### Computed outward shift of the neighbours, maximum shift of a host atom and defect formation energy for a set of point defects in crystals that contain antimony

For 13 point defects in crystals that contain antimony, the outward shift of the neighbours, maximum shift of a host atom and defect formation energy were calculated with PET-OMat-S+D3(BJ), using UPET. The table collects the results.

| crystal | crystal structure | defect | mean outward shift of neighbours (Å) | max. shift of a host atom (Å) | defect formation energy (eV) |
|---|---|---|---|---|---|
| Sb2TeSeS | R3m | S-on-Sb antisite (6-fold site), cell of 35 atoms | -0.04 | 0.3 | 1.66 |
| MgZnGe2Sb4 | I-4 | Sb-on-Zn antisite, cell of 32 atoms | 0.29 | 0.3 | 1.33 |
| Sb2Se3 | Pnma | Sb vacancy (6-fold site), cell of 39 atoms | -0.01 | 0.3 | 2.11 |
| BiSbTe3 | – | Te vacancy (next to 2 Bi and 1 Sb), sheet, cell of 19 atoms | -0.11 | 0.2 | 1.36 |
| AlInSbAs | R3m | Al-on-In antisite, cell of 28 atoms | -0.14 | 0.2 | -0.24 |
| Li3Sb | P6_3/mmc | Li vacancy (9-fold site), +2.4% biaxial strain in the (0001) plane, cell of 23 atoms | -0.09 | 0.1 | 0.89 |
| AlIn3SbP3 | Amm2 | In-on-Sb antisite, cell of 32 atoms | 0.02 | 0.1 | 1.92 |
| Sb2Te2Se | R3m | Sb-on-Te antisite (3-fold site), cell of 35 atoms | -0.11 | 0.1 | 0.36 |
| AlSb | Cmc2_1 | Al-on-Sb antisite, −1% biaxial strain in the (10-10) plane, cell of 32 atoms | -0.10 | 0.1 | 2.46 |
| SbSBr | Pnma | Br vacancy, cell of 23 atoms | 0.08 | 0.1 | 2.38 |
| NbFeSb | half-Heusler | Fe vacancy, cell of 23 atoms | -0.06 | 0.1 | 2.60 |
| SnBi2Sb2Te7 | P-3m1 | Sn-on-Bi antisite, cell of 36 atoms | 0.00 | 0.1 | -0.21 |
| Al2Ga2Sb3P | Amm2 | Ga-on-Al antisite (next to 2 P and 2 Sb), cell of 32 atoms | 0.01 | 0.0 | 0.16 |

Sorting by outward shift of the neighbours leaves the defect formation energy without a recognisable pattern. The Sb-on-Zn antisite in MgZnGe2Sb4 has the largest outward shift of the neighbours in the table, 0.29 Å, and the Al-on-In antisite in AlInSbAs has the smallest, at -0.14 Å. Each defect is neutral. Atoms removed or added are exchanged with the pure elements, and the energies refer to this exchange.